**Values of gap between filled and empty levels and maximum atomic spin moment across point defects in crystals that contain oxygen**

Using GPAW at the PBE0@PBE level, we calculated the gap between filled and empty levels and maximum atomic spin moment of 10 point defects in crystals that contain oxygen. The table summarizes the results. These calculations start from structures relaxed with PBE.

```
crystal   crystal structure                            defect  gap between filled and empty levels (eV)  max. spin moment of an atom (μB)
Zr3HfO8                Amm2                           12.5% N                                      2.17                             0.231
Ca2WMoO8                 C2                           12.5% N                                      2.66                             0.248
Mg2B2O5                 P-1                             10% N                                      3.30                             0.301
Si2GeO6                  C2         B-doped, cell of 36 atoms                                      1.43                             0.156
SnSiO4               C222_1      Si vacancy, cell of 23 atoms                                      3.68                             0.640
Y2TaNbO8                 C2        Hf-doped, cell of 24 atoms                                      2.08                             0.639
ZnBeO2                I-42d        Au-doped, cell of 40 atoms                                      2.26                             0.393
Si3GeO8                P2/m                           12.5% N                                      3.31                             0.296
Al2O3                  C2/m  H interstitial, cell of 31 atoms                                      3.48                             0.166
ZrHfO4                P-4m2      Zr vacancy, cell of 23 atoms                                      2.27                             0.416
```

No consistent trend connects the gap between filled and empty levels with the maximum atomic spin moment here. The Si vacancy in SnSiO4 has the largest gap between filled and empty levels in the table at 3.68 eV, while B-doped Si2GeO6 has the smallest at 1.43 eV.